### Volume per atom and formation energy of crystals that contain tin: calculated values

The following table covers 15 crystals that contain tin. The volume per atom and formation energy given there were calculated in UPET 0.3.1 with PET-OMat-S. The column for mean atomic mass requires no calculation, since it follows from the formula.

| crystal | structure | volume per atom (Å³) | formation energy (eV/atom) | mean atomic mass (u) |
|---|---|---|---|---|
| Cs2Sn2Br3Cl3 | Pmmm | 38.484 | −1.4920 | 85 |
| Ca2Hf2SnCl5 | Immm | 24.419 | −1.4500 | 73 |
| CdSn2Cl6 | P-31m | 29.189 | −1.1762 | 63 |
| LaPtSn | half-Heusler | 27.291 | −0.9369 | 151 |
| Hf2Sn2TeSe4S3 | P1 | 34.441 | −0.6460 | 95 |
| Pd2GeSn | Pmn2_1 | 18.215 | −0.4837 | 101 |
| SnPb3TeSe2S | Pmm2 | 30.104 | −0.4735 | 132 |
| CoCu2SnSe4 | C2 | 23.221 | −0.2382 | 78 |
| Sn2NCl | P-4m2 | 22.195 | −0.1193 | 72 |
| MgCo3Ni3Sn6 | Cmm2 | 16.461 | −0.1134 | 84 |
| CoNi3Sn4 | R3 | 16.322 | −0.0175 | 89 |
| Si3Ge3Sn2 | R3m | 25.366 | 0.1067 | 67 |
| Si7SnC4 | Cm | 13.920 | 0.3520 | 30 |
| GeSnC2 | P3m1 | 14.799 | 0.7752 | 54 |
| SnC | rock salt | 13.722 | 1.2276 | 65 |

In the table, Cs2Sn2Br3Cl3 has the largest volume per atom and SnC the smallest volume per atom, with values of 38.484 Å³ and 13.722 Å³ respectively. Crystals with a larger volume per atom tend, on the whole, to have a lower formation energy. This does not hold for SnPb3TeSe2S and Ca2Hf2SnCl5. The volume per atom of SnPb3TeSe2S is larger, at 30.104 Å³ against 24.419 Å³, but its formation energy is higher, at −0.4735 eV/atom against −1.4500 eV/atom. The mean volume per atom is 14.147 Å³ for the 3 crystals that contain carbon, against 25.476 Å³ for the rest.